We calculated the mean nearest-neighbour distance, effective hole mass and effective electron mass of 10 crystals of four elements with PBE, using Quantum ESPRESSO. The results are summarized in the table.

| crystal | structure | mean nearest-neighbour distance (Å) | hole mass (mₑ) | electron mass (mₑ) |
|---|---|---|---|---|
| MgZnCd2Te4 | I-4 | 2.7498 | 0.223 | 0.094 |
| Al2In3BN6 | P31m | 1.8297 | 0.356 | 0.137 |
| YSc2InN4 | P4/mmm | 2.2896 | 0.364 | 0.242 |
| Be3Cd3Se5S | P3m1 | 2.3471 | 0.409 | 0.150 |
| MgZn2CdO4 | P3m1 | 2.0142 | 0.517 | 0.151 |
| La2Te2BrCl | P2_1/c | 3.1465 | 0.557 | 0.526 |
| Sr2H2BrCl | P4mm | 2.7128 | 0.859 | 0.579 |
| SrLi3InTe4 | P-43m | 2.8995 | 1.023 | 0.281 |
| ScGaCu2O4 | P312 | 1.9096 | 2.832 | 0.594 |
| LiNiClO6 | P312 | 1.7655 | 4.253 | 2.677 |

Of all entries, LiNiClO6 shows the smallest mean nearest-neighbour distance, 1.7655 Å, while La2Te2BrCl shows the largest, 3.1465 Å. Knowing the mean nearest-neighbour distance of a crystal here says little about its effective electron mass.